# Calculated surface energy and ionisation energy of films with (11-20) faces

The table below gives the surface energy and ionisation energy of 8 films with (11-20) faces, as calculated with PBEsol in Quantum ESPRESSO 7.5.

```json
[
  {"crystal": "AlInCdO4(11-20)", "crystal structure": "R3m", "film": "8.3 Å", "surface energy (J/m²)": 0.944, "ionisation energy (eV)": 5.947},
  {"crystal": "GaAlP2(11-20)", "crystal structure": "R3m", "film": "7.7 Å", "surface energy (J/m²)": 0.931, "ionisation energy (eV)": 5.582},
  {"crystal": "RhF3(11-20)", "crystal structure": "R-3c", "film": "9.8 Å", "surface energy (J/m²)": 1.225, "ionisation energy (eV)": 6.927},
  {"crystal": "Ga2PN(11-20)", "crystal structure": "P3m1", "film": "3.5 Å", "surface energy (J/m²)": 0.388, "ionisation energy (eV)": 5.521},
  {"crystal": "InAgO2(11-20)", "crystal structure": "R-3m", "film": "8.2 Å", "surface energy (J/m²)": 0.953, "ionisation energy (eV)": 5.072},
  {"crystal": "Sc2Ni2SnTe(11-20)", "crystal structure": "R3m", "film": "8.6 Å", "surface energy (J/m²)": 1.482, "ionisation energy (eV)": 3.884},
  {"crystal": "GeSe(11-20)", "crystal structure": "R3m", "film": "11.7 Å", "surface energy (J/m²)": 0.359, "ionisation energy (eV)": 4.838},
  {"crystal": "AlInBiP(11-20)", "crystal structure": "R3m", "film": "6.5 Å", "surface energy (J/m²)": 0.542, "ionisation energy (eV)": 4.748}
]
```

The highest ionisation energy in the table is found for RhF3(11-20) (6.927 eV), and the lowest for Sc2Ni2SnTe(11-20) (3.884 eV). When the crystals are compared by surface energy and by ionisation energy, no clear connection between the two is found.